Computed mean nearest-neighbour distance, energy above the bulk, layer spacing and density of states near the Fermi level of sheets that contain phosphorus

For 11 sheets that contain phosphorus, the following table gives the mean nearest-neighbour distance, energy above the bulk, layer spacing and density of states near the Fermi level. These values come from calculations with rev-vdW-DF2, carried out in VASP 6.6.1.

| crystal | form | mean nearest-neighbour distance (Å) | energy above the bulk (J/m²) | layer spacing (Å) | DOS within 0.2 eV of the Fermi level (states/eV per atom) |
|---|---|---|---|---|---|
| Mn2As3P2Cl3 | 2 layers | 2.409 | 0.50 | 5.4297 | 0.25 |
| MoPI | 2 layers | 2.565 | 1.01 | 6.3252 | 0.50 |
| TaInPI | 3 layers | 2.619 | 0.32 | 9.8791 | 0.57 |
| AlCuPBr | 4 layers | 2.368 | 0.41 | 6.8028 | 0.46 |
| Ti2PTe2 | 3 layers | 2.596 | 0.40 | 9.5818 | 0.47 |
| Mn2P2Te3S3 | 2 layers | 2.317 | 0.33 | 6.6955 | 0.36 |
| FeCoPBr | 4 layers | 2.208 | 0.52 | 5.1943 | 0.70 |
| MnPSe3 | 2 layers | 2.322 | 0.30 | 6.6481 | 0.41 |
| CrPI | 2 layers | 2.503 | 0.44 | 6.1370 | 0.61 |
| FeCoPI | 3 layers | 2.247 | 0.62 | 5.3471 | 0.61 |
| Fe2PBr | 4 layers | 2.345 | 0.54 | 5.8157 | 0.70 |

A general trend links the two properties, in that a larger layer spacing usually comes with a lower energy above the bulk. Compare MoPI with Mn2As3P2Cl3: MoPI has the larger layer spacing, 6.3252 Å against 5.4297 Å, while its energy above the bulk of 1.01 J/m² is higher than the 0.50 J/m² of Mn2As3P2Cl3.